Here I report calculated minimum optical phonon frequency, formation energy and density for 13 crystals of space group P4/mmm. All values come from PBEsol calculations carried out in VASP 6.6.1.

<table>
<tr><th>crystal</th><th>min. optical phonon at Γ (cm⁻¹)</th><th>formation energy (eV/atom)</th><th>density (g/cm³)</th></tr>
<tr><td>BaNa4S2I2</td><td>13.8</td><td>−1.32</td><td>3.0</td></tr>
<tr><td>Al2SbAs</td><td>−50.1</td><td>−0.04</td><td>5.0</td></tr>
<tr><td>Li2InSb</td><td>70.2</td><td>−0.36</td><td>5.3</td></tr>
<tr><td>MnCo3</td><td>210.4</td><td>0.09</td><td>8.8</td></tr>
<tr><td>TiTa3C4</td><td>115.0</td><td>−0.77</td><td>12.3</td></tr>
<tr><td>ZrSnPb2O6</td><td>−119.7</td><td>−2.00</td><td>8.6</td></tr>
<tr><td>TaAl2W</td><td>74.8</td><td>−0.04</td><td>11.0</td></tr>
<tr><td>CaTaNO2</td><td>−288.4</td><td>−2.38</td><td>7.0</td></tr>
<tr><td>LiTlI2</td><td>−122.7</td><td>−0.91</td><td>6.1</td></tr>
<tr><td>K3I2Br</td><td>26.2</td><td>−1.64</td><td>3.5</td></tr>
<tr><td>K2ClF</td><td>−78.5</td><td>−2.25</td><td>2.1</td></tr>
<tr><td>La2GePbO6</td><td>−233.0</td><td>−1.97</td><td>7.6</td></tr>
<tr><td>Co2NiSi3</td><td>99.4</td><td>−0.49</td><td>6.8</td></tr>
</table>

- Of all entries, MnCo3 has the highest minimum optical phonon frequency (210.4 cm⁻¹) and CaTaNO2 the lowest (−288.4 cm⁻¹).
- As a rule, though not without exceptions, the crystals with a higher minimum optical phonon frequency are also those whose formation energy is higher.
- An exception is found for TiTa3C4 and Al2SbAs: the minimum optical phonon frequency of TiTa3C4 is higher (115.0 cm⁻¹ against −50.1 cm⁻¹), yet its formation energy is lower (−0.77 eV/atom against −0.04 eV/atom).
- Likewise, the minimum optical phonon frequency of K3I2Br (26.2 cm⁻¹) is higher than that of LiTlI2 (−122.7 cm⁻¹), while the formation energy of K3I2Br (−1.64 eV/atom) is lower than that of LiTlI2 (−0.91 eV/atom).
- Among the crystals, 3 contain oxygen. Their mean minimum optical phonon frequency is −213.7 cm⁻¹, compared with 35.9 cm⁻¹ for the others.

The table lists the computed phonon frequencies, with imaginary ones written as negative values. A structure with such a frequency is not stable in the form I considered.